Formation energy and Young's modulus computed for a set of crystals that contain iridium

For 13 crystals that contain iridium, the formation energy and Young's modulus were calculated with PET-OMAD-S in UPET and are given in the table.

```
crystal     structure  formation energy (eV/atom)  Young's modulus (GPa)
Al2CuIr        P4/mmm                     −0.5695                 189.12
CuIr3      Cu3Au type                      0.1980                 312.33
PdIrGe2        Pmc2_1                     −0.4440                 155.37
Ta2Pd5Ir5        P2/c                     −0.3692                 332.97
Nb3Ir           Pm-3n                     −0.4127                 224.80
AgIrRu2          Pmmm                      0.3706                 303.68
Al3Ir      Cu3Au type                     −0.4569                 124.40
CuIr              P-1                      0.4505                 143.39
AlCuIr           Imma                     −0.1998                 202.86
Al6Cu2Ir         P2/m                     −0.2493                 138.54
AuIrGe2        Pmn2_1                     −0.1422                 128.55
Pt2IrTe6         C2/m                     −0.3436                  67.92
Al3Ir           P-6m2                     −0.2667                  97.13
```

CuIr has the highest formation energy in the set, 0.4505 eV/atom, while Al2CuIr has the lowest formation energy, −0.5695 eV/atom. The formation energy and the Young's modulus appear unrelated across these crystals.